### Ionisation energy and minimum direct gap for a set of single layers

Below, 13 single layers are compared by their ionisation energy and minimum direct gap. Every entry is a calculated result, obtained with LDA in GPAW. The structures were not relaxed at the level used here. They were relaxed beforehand with r2SCAN+D3(BJ).

| crystal | ionisation energy (eV) | minimum direct gap (eV) |
|---|---|---|
| HgPbTe2 | 5.5 | 0.5 |
| ZrHfSe3S | 5.9 | 0.6 |
| As | 4.9 | 0.8 |
| Sb4Te5Se | 5.0 | 0.9 |
| HfSe2 | 5.7 | 1.3 |
| GeAs | 5.4 | 1.5 |
| Al2GaTe3 | 5.0 | 1.7 |
| MoS2 | 6.2 | 1.7 |
| InS | 6.4 | 1.8 |
| WS2 | 5.9 | 1.9 |
| InBr3 | 7.1 | 2.9 |
| ScAlCl6 | 8.2 | 3.7 |
| CdCl2 | 8.2 | 3.9 |

Among the 3 entries that contain tellurium, the mean ionisation energy is 5.2 eV. Among the other entries, it is 6.4 eV. The ionisation energy and the minimum direct gap tend to increase together. The tendency does not hold for ZrHfSe3S and Al2GaTe3: ZrHfSe3S has the higher ionisation energy, 5.9 eV against 5.0 eV, but a smaller minimum direct gap, 0.6 eV against 1.7 eV.